## Table of net spin moment per atom, degree of spin polarisation near the Fermi level and volume per atom for crystals that contain arsenic

The table lists the net spin moment per atom, degree of spin polarisation near the Fermi level and volume per atom of 8 crystals that contain arsenic, calculated with PBE in the unnamed code.

```json
[
  {"crystal": "Mn3Ni3AsP2", "structure": "P-62m", "net moment per atom (μB)": 0.9, "degree of spin polarisation (%)": 29.7, "volume per atom (Å³)": 12.06},
  {"crystal": "RbBaFe4As4", "structure": "Cmmm", "net moment per atom (μB)": 0.2, "degree of spin polarisation (%)": 63.9, "volume per atom (Å³)": 20.12},
  {"crystal": "CsRbFe4As4", "structure": "Cmmm", "net moment per atom (μB)": 0.3, "degree of spin polarisation (%)": 71.9, "volume per atom (Å³)": 21.52},
  {"crystal": "Mn3Cu3AsP2", "structure": "P-62m", "net moment per atom (μB)": 1.0, "degree of spin polarisation (%)": 16.9, "volume per atom (Å³)": 13.26},
  {"crystal": "RbKFe4As4", "structure": "Cmmm", "net moment per atom (μB)": 0.3, "degree of spin polarisation (%)": 70.5, "volume per atom (Å³)": 20.40},
  {"crystal": "Mn3Co3AsP2", "structure": "P-62m", "net moment per atom (μB)": 1.0, "degree of spin polarisation (%)": 48.1, "volume per atom (Å³)": 11.87},
  {"crystal": "Mn3Pd3AsP2", "structure": "P-62m", "net moment per atom (μB)": 1.2, "degree of spin polarisation (%)": 4.3, "volume per atom (Å³)": 14.98},
  {"crystal": "Mn3Ru3AsP2", "structure": "P-62m", "net moment per atom (μB)": 1.3, "degree of spin polarisation (%)": 6.9, "volume per atom (Å³)": 13.91}
]
```

- The net spin moment per atom is largest for Mn3Ru3AsP2, with 1.3 μB, and smallest for RbBaFe4As4, with 0.2 μB.
- As the net spin moment per atom increases, the degree of spin polarisation near the Fermi level tends to decrease.
- CsRbFe4As4 has a larger net spin moment per atom than RbBaFe4As4 (0.3 μB against 0.2 μB), yet its degree of spin polarisation near the Fermi level is higher, at 71.9 % against 63.9 %.
- Of the entries, 3 contain rubidium. Their net spin moment per atom averages 0.3 μB, against 1.1 μB for the others.

PBE generally yields slightly expanded volumes, and the densities it gives are accordingly somewhat underestimated.